**Computed Young's modulus and Poisson's ratio for crystals that contain phosphorus**

Calculations with PET-OMAD-S, carried out in UPET, provide the Young's modulus and Poisson's ratio of the 11 crystals that contain phosphorus listed in the table below. Unlike the other columns, the mean atomic mass is not calculated but is determined by the formula alone.

| crystal | structure | mean atomic mass (u) | Young's modulus (GPa) | Poisson's ratio |
|---|---|---|---|---|
| KRh2P2 | I4/mmm | 61 | 90.4 | 0.2255 |
| CaNi2P2 | I4/mmm | 44 | 187.1 | 0.2480 |
| Ga3B2P5 | R3m | 39 | 150.2 | 0.2536 |
| TaNbSbPS2 | Cm | 82 | 131.4 | 0.2571 |
| Ga4AsP3 | P-43m | 56 | 105.4 | 0.2611 |
| ScAlP2 | R-3m | 33 | 131.1 | 0.2894 |
| Ga2In2SbP3 | Amm2 | 73 | 76.8 | 0.2930 |
| SrRh2P2 | I4/mmm | 71 | 95.7 | 0.3055 |
| La4P3Se | Pm-3m | 91 | 57.0 | 0.3505 |
| La4AsP3 | Pm-3m | 90 | 48.4 | 0.3667 |
| Cd4P2Se | P-6m2 | 84 | 29.4 | 0.3942 |

Among these crystals, the Poisson's ratio is highest for Cd4P2Se (0.3942) and lowest for KRh2P2 (0.2255). In most cases, a higher Young's modulus is accompanied by a lower Poisson's ratio. TaNbSbPS2 departs from this tendency: its Young's modulus is higher than that of KRh2P2 (131.4 GPa against 90.4 GPa), yet its Poisson's ratio is higher (0.2571 against 0.2255).